**Computed density and band gap for crystals that contain sulfur**

For 10 crystals that contain sulfur, we calculated the density and band gap with vdW-DF-C09, using SIESTA. The results are collected in the table below.

```
crystal           density (g/cm³)  band gap (eV)
SiS2 (CdI2 type)             2.87          1.234
SrS (rock salt)              3.72          2.415
Lu2VAsS8 (I-4m2)             4.37          0.446
Zn2TeS (P3m1)                5.13          0.402
Mo2SeS3 (P3m1)               5.64          0.681
CdS (Cmcm)                   5.72          0.191
Pb2Se3S (Fmm2)               7.22          0.000
Hg5Se2S3 (Cm)                7.57          0.000
VWTe2SeS (P3m1)              7.72          0.000
Pt2SeS3 (P3m1)               8.14          0.280
```

Broadly, where the density is higher, the band gap is smaller. Pt2SeS3 and Pb2Se3S run against this pattern. Pt2SeS3 has the higher density (8.14 g/cm³ vs. 7.22 g/cm³), and still its band gap, 0.280 eV, is larger than the 0.000 eV found for Pb2Se3S. Of the crystals listed, 5 contain selenium. Their band gap averages 0.192 eV, against 0.938 eV for the remaining ones.